This page gives calculated formation energy and minimum optical phonon frequency for 9 crystals of three elements. The calculations were done in UPET at the PET-MAD-S 1.6 level.

```
crystal      structure  formation energy (eV/atom)  min. optical phonon at Γ (cm⁻¹)
MgHgSb    half-Heusler                      0.0547                               77
Zr2TiSi2        P4/mbm                     -0.9232                              139
TiTaMo2           P2/m                     -0.1026                              125
K6Br3N           Fm-3m                     -1.0342                              -61
ScAuSe2           P3m1                     -1.0522                               72
Ca2AsCl           P3m1                     -1.8974                               90
K2AgAs        P6_3/mmc                     -0.3738                               36
Be4CdS5            R3m                     -1.0708                               51
IrRuGe        P6_3/mmc                      0.0931                              -32
```

The formation energy ranges from -1.8974 eV/atom for Ca2AsCl up to 0.0931 eV/atom for IrRuGe. The formation energy and the minimum optical phonon frequency show no obvious trend against each other in this set. The formation energy hardly differs between K6Br3N (-1.0342 eV/atom) and ScAuSe2 (-1.0522 eV/atom). The minimum optical phonon frequency does, though: -61 cm⁻¹ for K6Br3N, 72 cm⁻¹ for ScAuSe2. If you see a negative frequency in the phonon table, that is an imaginary mode, and it means the structure is not stable in the form given here.